We calculate the band gap, electron affinity and surface energy of 12 films that contain tellurium with PBEsol, using GPAW, and collect the results in the table below.

```
crystal           crystal structure    film  band gap (eV)  electron affinity (eV)  surface energy (J/m²)
Cd3HgTe4(010)                    Cm   4.6 Å            2.1                     3.4                  0.199
NaInTeSe(100)                  C2/m   4.0 Å            2.1                     3.7                  0.166
LiBiTeSe(100)                Pmn2_1   4.5 Å            1.2                     3.7                  0.193
SnTe(001)                 rock salt   9.4 Å            0.2                     3.9                  0.280
ZnCdHgTe3(11-20)               P3m1   9.0 Å            1.2                     3.9                  0.223
InCuTe2(110)                  I-42d   8.7 Å            0.8                     3.9                  0.373
AgInTe2(11-20)                  R3m   4.4 Å            0.7                     4.0                  0.299
ZrGeTe4(110)                 Cmc2_1   3.8 Å            1.1                     4.0                  0.475
GeTe(001)                    P4/nmm  13.3 Å            0.4                     4.1                  0.320
Sc2GeTe4(100)                 I-4m2  14.6 Å            0.5                     4.3                  0.358
ZnSnTeC(11-20)                  R3m   7.6 Å            0.5                     4.4                  0.640
LiTa2AgTe6(010)                C2/m   3.7 Å            0.5                     4.8                  0.544
```

In general, a higher surface energy goes with a larger electron affinity in this table. The tendency breaks for InCuTe2(110) and AgInTe2(11-20). With 0.373 J/m² against 0.299 J/m², the surface energy of InCuTe2(110) is higher, yet its electron affinity (3.9 eV) is smaller than that of AgInTe2(11-20) (4.0 eV). Of all entries, ZnSnTeC(11-20) shows the highest surface energy (0.640 J/m²) and NaInTeSe(100) the lowest (0.166 J/m²).